For 9 crystals that contain zirconium, the table gives the band gap and maximum zone-centre phonon frequency without LO shift obtained from revPBE calculations in SIESTA. From the formula alone follows the mean atomic mass, which is therefore not a calculated quantity.

```
crystal             band gap (eV)  max. phonon at Γ, no LO shift (cm⁻¹)  mean atomic mass (u)
RbZr2InO6 (I-42m)           1.505                                737.56                  47.9
ZrGeN2 (R-3m)               0.192                                526.80                  48.0
ZrZnCu2S4 (I-4)             1.142                                350.36                  51.5
Ba2ZrSnO6 (P4/mmm)          1.440                                667.86                  58.1
Zr4HfN5 (I4/m)              0.000                                485.51                  61.3
ZrHf3O8 (P-43m)             4.301                                700.01                  62.9
ZrHfN2 (P4/mmm)             0.000                                489.34                  74.4
Zr2InNiAu (Cmmm)            0.000                                254.71                 110.6
ZrIr3 (Cu3Au type)          0.000                                202.45                 167.0
```

- Of all entries, RbZr2InO6 shows the highest maximum zone-centre phonon frequency without LO shift and ZrIr3 the lowest, with 737.56 cm⁻¹ and 202.45 cm⁻¹ respectively.
- Taken over the whole table, a larger band gap is mostly found together with a higher maximum zone-centre phonon frequency without LO shift.
- An exception is ZrHfN2 against ZrZnCu2S4: ZrHfN2 has the higher maximum zone-centre phonon frequency without LO shift of the two (489.34 cm⁻¹ against 350.36 cm⁻¹), yet its band gap of 0.000 eV is smaller than that of ZrZnCu2S4 (1.142 eV).
- Of the entries, 3 contain oxygen, and their mean maximum zone-centre phonon frequency without LO shift is 701.81 cm⁻¹, compared with 384.86 cm⁻¹ for the remaining crystals.

As is usual for revPBE, the calculated band gaps tend to be smaller than measured ones.